The table below lists the density of states near the Fermi level, maximum atomic spin moment and formation energy of 9 crystals that contain carbon, as I calculated them with LDA in VASP. The column with the mean atomic mass is taken from the formula, not from the calculations.

| crystal | structure | mean atomic mass (u) | DOS within 0.2 eV of the Fermi level (states/eV per atom) | max. spin moment of an atom (μB) | formation energy (eV/atom) |
|---|---|---|---|---|---|
| MnAuC2O6 | R-3 | 37.19 | 0.402 | 3.64 | -1.27 |
| Nb2CrCN2 | P-3m1 | 46.31 | 0.396 | 2.08 | -0.82 |
| VAuC2O6 | R-3 | 36.79 | 0.520 | 1.80 | -1.46 |
| MnPd3B2C2 | P-6m2 | 52.48 | 0.355 | 1.44 | 0.44 |
| Cr4CN3 | Cmmm | 32.75 | 0.914 | 1.42 | -0.44 |
| TaNbCrC3 | P3m1 | 60.31 | 0.590 | 1.27 | -0.35 |
| VSnPbC | P3m1 | 97.22 | 0.865 | 1.14 | 0.83 |
| Cr2CO | R-3m | 33.00 | 1.170 | 0.70 | -0.72 |
| CoNiC2 | P4/mmm | 35.41 | 0.782 | 0.61 | 1.23 |

Of the crystals listed, MnAuC2O6 has the largest maximum atomic spin moment (3.64 μB) and CoNiC2 the smallest maximum atomic spin moment (0.61 μB). Where the formation energy is higher, the maximum atomic spin moment tends to be smaller. One deviation concerns MnPd3B2C2 and Cr2CO: with 0.44 eV/atom against -0.72 eV/atom, MnPd3B2C2 has the higher formation energy, yet its maximum atomic spin moment, 1.44 μB, is larger than the 0.70 μB of Cr2CO.